**Calculated elastic constant C11 and Poisson's ratio of crystals that contain oxygen**

Set out below are the elastic constant C11 and Poisson's ratio of 16 crystals that contain oxygen. Every value was calculated with the unnamed code, using PBE.

```
crystal           structure  C11 (GPa)  Poisson's ratio
OsO3              ReO3 type      578.0            0.282
ScAlO3                  R32      357.9            0.284
CaNbO3     cubic perovskite      354.4            0.341
SrHfAl2O6            P4/mmm      341.8            0.224
MgMnO3                  R-3      314.6            0.271
KLaHf2O6             P4/mmm      307.3            0.265
Sr4Hf3O10            I4/mmm      293.8            0.253
ZrTiPb2O6             Fm-3m      286.2            0.440
Sr2GaSbO6            P4/mmm      282.6            0.236
NbPO5                P4/nmm      276.2            0.241
TiInO3     cubic perovskite      274.0            0.326
KSn2BiO6              Fm-3m      269.1            0.268
YInO3                   R32      242.6            0.324
Sc2SeO2              I4/mmm      224.6            0.369
TlSbO3                  R-3      111.7            0.263
VO2                  I4/mmm       80.7            0.436
```

The Poisson's ratio is highest for ZrTiPb2O6, with 0.440, and lowest for SrHfAl2O6, with 0.224. Within this table, the Poisson's ratio and the elastic constant C11 show no clear relation to one another. A mean Poisson's ratio of 0.238 is found for the 3 crystals that contain strontium, and one of 0.316 for the remaining crystals. Although the Poisson's ratio of ZrTiPb2O6, 0.440, is close to that of VO2, 0.436, their elastic constants C11 differ markedly, at 286.2 GPa and 80.7 GPa.